### Crystals of space group Amm2 that contain selenium and their computed band gap and mean nearest-neighbour distance

For 14 crystals of space group Amm2 that contain selenium I ran PBEsol calculations in the unnamed plane-wave code. The table shows the resulting band gap and mean nearest-neighbour distance. I didn't compute the mean atomic mass. It is simply worked out from the formula.

| crystal | band gap (eV) | mean atomic mass (u) | mean nearest-neighbour distance (Å) |
|---|---|---|---|
| Be7HgTe2Se6 | 1.8 | 62.0 | 2.2667 |
| Y3BiSe2O4 | 1.7 | 69.8 | 2.4168 |
| YBi3Se2O4 | 1.5 | 93.8 | 2.4527 |
| Mg7HgTe2Se6 | 1.4 | 68.7 | 2.6022 |
| ScBi3Se2O4 | 1.3 | 89.4 | 2.3608 |
| Sc3BiSe2O4 | 1.0 | 56.6 | 2.2852 |
| MgZnCd2Se4 | 1.0 | 78.8 | 2.5203 |
| GaTlTeSe | 0.3 | 120.2 | 2.6936 |
| Nb6PbSe16 | 0.0 | 88.2 | 2.5107 |
| AlWSe3S | 0.0 | 80.0 | 2.3878 |
| Ba4Co2Cu4Se3SO4 | 0.0 | 69.7 | 2.3101 |
| Ba4Co2Cu4SeS3O4 | 0.0 | 64.5 | 2.3003 |
| AlWSeS3 | 0.0 | 64.3 | 2.3412 |
| Zr2TeSe | 0.0 | 97.3 | 2.7673 |

- I see a tendency for a higher mean atomic mass to come with a larger mean nearest-neighbour distance, with a few entries that don't follow it.
- It doesn't hold for every pair. For ScBi3Se2O4 I get a mean atomic mass of 89.4 u and a mean nearest-neighbour distance of 2.3608 Å, for Mg7HgTe2Se6 a mean atomic mass of 68.7 u and a mean nearest-neighbour distance of 2.6022 Å, so ScBi3Se2O4 has the higher mean atomic mass but its mean nearest-neighbour distance is smaller.
- Zr2TeSe has the largest mean nearest-neighbour distance in the table at 2.7673 Å, and Be7HgTe2Se6 has the smallest mean nearest-neighbour distance at 2.2667 Å.